# Crystals that contain selenium: mean nearest-neighbour distance, density and band gap

Calculations with revPBE in VASP 6.6.1 gave the mean nearest-neighbour distance, density and band gap listed here. The table holds 10 crystals that contain selenium. Mean atomic mass comes from the formula alone. No calculation is needed.

```
crystal    structure  mean atomic mass (u)  mean nearest-neighbour distance (Å)  density (g/cm³)  band gap (eV)
Mg4Te2SeS       P3m1                    58                                2.641            3.191           1.79
MgCd3Se4        Amm2                    85                                2.668            4.693           0.94
Zn2PbSe2S      P-3m1                    88                                2.753            6.609           0.00
ZrSe       NiAs type                    85                                2.773            6.946           0.00
Mg2PbSe2S      P-3m1                    74                                2.806            5.301           1.19
GePb2SeS2       P3m1                   105                                2.845            6.544           0.67
MgPb2SeS2       P3m1                    97                                2.871            6.329           0.71
Cd2PbSe2S      P-3m1                   104                                2.898            6.808           0.32
Hg2PbSe2S      P-3m1                   133                                2.927            8.546           0.00
SnPb2SeS2       P3m1                   113                                2.961            6.679           0.37
```

The mean nearest-neighbour distance ranges from 2.641 Å for Mg4Te2SeS to 2.961 Å for SnPb2SeS2. Crystals with a higher mean atomic mass mostly have a larger mean nearest-neighbour distance as well. Zn2PbSe2S and Mg2PbSe2S are one exception. The mean atomic mass of Zn2PbSe2S is higher (88 u against 74 u). But its mean nearest-neighbour distance is smaller (2.753 Å against 2.806 Å). Going down a group gives this series: Zn2PbSe2S 2.753 Å, Cd2PbSe2S 2.898 Å, Hg2PbSe2S 2.927 Å. Each step increases the mean nearest-neighbour distance.